# Calculated density of states near the Fermi level and mean nearest-neighbour distance for films with (101) faces

The 12 films with (101) faces in this table are compared by density of states near the Fermi level and mean nearest-neighbour distance. The calculations used PBEsol and were run in VASP 6.6.1.

| crystal | crystal structure | film | DOS within 0.2 eV of the Fermi level (states/eV per atom) | mean nearest-neighbour distance (Å) |
|---|---|---|---|---|
| BaIr2B2(101) | I4/mmm | 3.7 Å | 0.50 | 2.2575 |
| TlNi2S2(101) | I4/mmm | 7.1 Å | 0.94 | 2.2921 |
| CoMo2(101) | I4/mcm | 3.7 Å | 1.58 | 2.3601 |
| BaMn2P2(101) | I4/mmm | 3.6 Å | 0.90 | 2.4061 |
| FeNi(101) | P4/mmm | 8.1 Å | 0.91 | 2.4382 |
| Fe3Ni5Pt2(101) | – | 10 Å, Pt at the surface | 0.86 | 2.4631 |
| BaCu2SbAs(101) | – | 8 Å, Sb at the surface | 0.47 | 2.6061 |
| Hf3AlGe2(101) | – | 8 Å, Al at the surface | 0.41 | 2.6863 |
| PdPb2(101) | I4/mcm | 4.4 Å | 0.47 | 2.7851 |
| TiSb2(101) | I4/mcm | 10.8 Å | 0.63 | 2.7919 |
| Zn2Hg3(101) | – | 12 Å, Zn at the surface | 0.24 | 2.9139 |
| Hg(101) | – | 12 Å, Hg at the surface | 0.23 | 3.1547 |

Crystals with a higher density of states near the Fermi level tend to have a smaller mean nearest-neighbour distance. The tendency does not hold for FeNi(101) and BaIr2B2(101). The density of states near the Fermi level of FeNi(101), 0.91 states/eV per atom, is higher than that of BaIr2B2(101), 0.50 states/eV per atom, but its mean nearest-neighbour distance, 2.4382 Å, is larger than the 2.2575 Å of BaIr2B2(101). CoMo2(101) has the highest density of states near the Fermi level in the table (1.58 states/eV per atom). The lowest density of states near the Fermi level is found for Hg(101) (0.23 states/eV per atom).